Table of density, mean nearest-neighbour distance and band gap for crystals of space group C2/m

Below are 9 crystals of space group C2/m. Their density, mean nearest-neighbour distance and band gap were computed at the r2SCAN+rVV10 level with the unnamed code. Note on the mass column: it comes from the formula alone, not from the calculations.

```
crystal	density (g/cm³)	mean nearest-neighbour distance (Å)	mean atomic mass (u)	band gap (eV)
LiNbO3	4.178	1.974	29.57	3.95
ScZn2Al2InO8	5.205	1.958	33.75	3.38
V2Cd2O7	4.775	1.799	39.88	2.83
HfTiO4	6.332	1.945	48.39	3.18
LuNbO4	6.258	1.957	55.31	3.74
SrW2O6	7.349	1.964	61.25	1.63
Ga4Ni3	7.688	2.397	65.00	0.00
HfPtS4	6.635	2.439	83.64	0.77
SbBr3	4.461	2.816	90.37	2.42
```

Look at the column for the mean nearest-neighbour distance. Its largest entry, 2.816 Å, is that of SbBr3. Its smallest entry, 1.799 Å, is that of V2Cd2O7. Compare any two crystals in the table. In most cases, the one with the larger mean nearest-neighbour distance also has the higher mean atomic mass. An example against the trend is LiNbO3 compared with HfTiO4. With 1.974 Å against 1.945 Å, LiNbO3 has the larger mean nearest-neighbour distance. Its mean atomic mass, however, is lower: 29.57 u against 48.39 u. The mean nearest-neighbour distance hardly separates LiNbO3 from SrW2O6: 1.974 Å against 1.964 Å. The mean atomic mass separates them clearly: 29.57 u against 61.25 u.